Data brief on tantalum vacancies: outward shift of the neighbours, defect formation energy and maximum shift of a host atom

For 7 tantalum vacancies, I give the outward shift of the neighbours, defect formation energy and maximum shift of a host atom below. These are calculated values, obtained with PET-OMat-S as implemented in UPET.

<table>
<tr><th>crystal</th><th>crystal structure</th><th>defect</th><th>mean outward shift of neighbours (Å)</th><th>defect formation energy (eV)</th><th>max. shift of a host atom (Å)</th></tr>
<tr><td>Ta4MnS8</td><td>P6_3/mmc</td><td>Ta vacancy (site 2 of 2), cell of 25 atoms</td><td>0.056</td><td>4.87</td><td>0.175</td></tr>
<tr><td>TaMoN2</td><td>P6_3/mmc</td><td>Ta vacancy, cell of 31 atoms</td><td>0.068</td><td>2.92</td><td>0.169</td></tr>
<tr><td>TaSi2</td><td>P6_422</td><td>Ta vacancy, cell of 26 atoms</td><td>-0.061</td><td>2.28</td><td>0.163</td></tr>
<tr><td>ZrTaC2</td><td>P4/mmm</td><td>Ta vacancy, cell of 31 atoms</td><td>0.106</td><td>5.44</td><td>0.146</td></tr>
<tr><td>HfTa4C5</td><td>Immm</td><td>Ta vacancy (site 2 of 2), cell of 29 atoms</td><td>0.053</td><td>4.35</td><td>0.075</td></tr>
<tr><td>TiTaAl2</td><td>P4/mmm</td><td>Ta vacancy, cell of 31 atoms</td><td>-0.027</td><td>1.28</td><td>0.036</td></tr>
<tr><td>Ta5MoN6</td><td>P-31m</td><td>Ta vacancy (site 1 of 3), cell of 35 atoms</td><td>0.041</td><td>1.74</td><td>0.171</td></tr>
</table>

The largest outward shift of the neighbours in the table belongs to the Ta vacancy in ZrTaC2, at 0.106 Å, and the smallest to the Ta vacancy in TaSi2, at -0.061 Å. The defect formation energy and the outward shift of the neighbours tend to rise together in this table. Compare the Ta vacancy in Ta4MnS8 with the Ta vacancy in TaMoN2: the Ta vacancy in Ta4MnS8 has the higher defect formation energy (4.87 eV versus 2.92 eV), but an outward shift of the neighbours (0.056 Å) that is smaller than that of the Ta vacancy in TaMoN2 (0.068 Å).

I treat the defects as neutral, with energies for exchange of atoms with the pure elements.